This page gathers outward shift of the neighbours and defect formation energy for 12 point defects in crystals that contain aluminium. None of these numbers are measured. They come from MACE-MPA-0 calculations run in MACE.

| crystal | crystal structure | defect | mean outward shift of neighbours (Å) | defect formation energy (eV) |
|---|---|---|---|---|
| YScAlN3 | Pm | N vacancy (site 3 of 6), cell of 23 atoms | 0.097 | 2.95 |
| AlIn2N3 | Cm | N vacancy (site 4 of 6), cell of 23 atoms | −0.140 | 0.74 |
| Al3Ga4As7 | R3m | Ga vacancy (site 3 of 4), cell of 41 atoms | −0.234 | 2.75 |
| Al2GaInO6 | R3 | In vacancy, cell of 39 atoms | 0.084 | 7.24 |
| Y2ScAlO6 | R-3 | Al vacancy, cell of 39 atoms | 0.201 | 11.09 |
| AlIn5As6 | Cm | Al-on-As antisite (site 1 of 6), cell of 24 atoms | −0.027 | 1.50 |
| AlGa5As6 | P3m1 | Al-on-As antisite (site 5 of 6), cell of 36 atoms | 0.029 | 1.90 |
| Ti3Al5 | Pmmm | Ti vacancy (next to 10 Al and 2 Ti), cell of 31 atoms | −0.037 | 0.90 |
| LuAlO3 | Cm | Lu vacancy (7-fold site), cell of 29 atoms | 0.228 | 11.48 |
| Al2PN | R3m | N vacancy, cell of 27 atoms | 0.027 | 3.57 |
| Al2Ga2InN5 | R3m | Ga vacancy (site 2 of 2), cell of 29 atoms | 0.239 | 6.69 |
| LiAlO2 | P4_12_12 | O vacancy, cell of 31 atoms | 0.028 | 6.75 |

The largest outward shift of the neighbours in the table belongs to the Ga vacancy in Al2Ga2InN5 (0.239 Å). The smallest outward shift of the neighbours belongs to the Ga vacancy in Al3Ga4As7 (−0.234 Å). Crystals with a larger outward shift of the neighbours tend to have a higher defect formation energy as well, though not in every case. An example that breaks the pattern: the N vacancy in YScAlN3 (outward shift of the neighbours 0.097 Å, defect formation energy 2.95 eV) and the O vacancy in LiAlO2 (outward shift of the neighbours 0.028 Å, defect formation energy 6.75 eV). Although the outward shift of the neighbours of the N vacancy in YScAlN3 is larger, its defect formation energy is lower. Taking only the 3 crystals that contain arsenic, the mean outward shift of the neighbours comes to −0.077 Å. The rest of the table gives 0.081 Å. We consider neutral defects only, with energies for atoms exchanged with the pure elements.